The Poisson's ratio, maximum zone-centre phonon frequency without LO shift and Debye temperature of 14 crystals that contain niobium were calculated with PBE in CP2K, and the results are collected in the following table.

```
crystal                    Poisson's ratio  max. phonon at Γ, no LO shift (cm⁻¹)  elastic Debye temperature (K)
Ta2NbN3 (P-6)                       0.2484                                663.79                         564.89
CaNbO3 (cubic perovskite)           0.3330                                630.52                         542.89
NbIr3 (Cu3Au type)                  0.2326                                160.92                         449.35
TaNbN2 (Pmm2)                       0.2154                                568.75                         659.75
NbAs (NiAs type)                    0.2551                                248.08                         430.76
Nb2CrSi6 (C222)                     0.1939                                434.24                         691.45
NbCo3 (Cu3Au type)                  0.2653                                249.44                         550.79
TiNbRu2 (P4/mmm)                    0.3353                                288.62                         403.00
NbPtSi (half-Heusler)               0.4245                                237.47                         220.13
NbW2 (I4/mmm)                       0.3046                                245.04                         357.60
Nb3V3As2 (R32)                      0.2912                                281.76                         447.12
NbP (I4_1md)                        0.2582                                381.24                         539.12
K2NbBiO6 (Fm-3m)                    0.1544                                710.31                         533.16
TaNbP2 (Pmm2)                       0.2382                                386.21                         490.99
```

Broadly speaking, the crystals with a higher Debye temperature are also those with a higher maximum zone-centre phonon frequency without LO shift, though the link is a tendency rather than a rule. One exception is Nb2CrSi6 compared with K2NbBiO6. Its Debye temperature of 691.45 K exceeds the 533.16 K of K2NbBiO6, while its maximum zone-centre phonon frequency without LO shift of 434.24 cm⁻¹ is lower than the 710.31 cm⁻¹ of K2NbBiO6. Although the Debye temperature of NbP (539.12 K) is close to that of K2NbBiO6 (533.16 K), the two crystals differ clearly in maximum zone-centre phonon frequency without LO shift, with 381.24 cm⁻¹ and 710.31 cm⁻¹.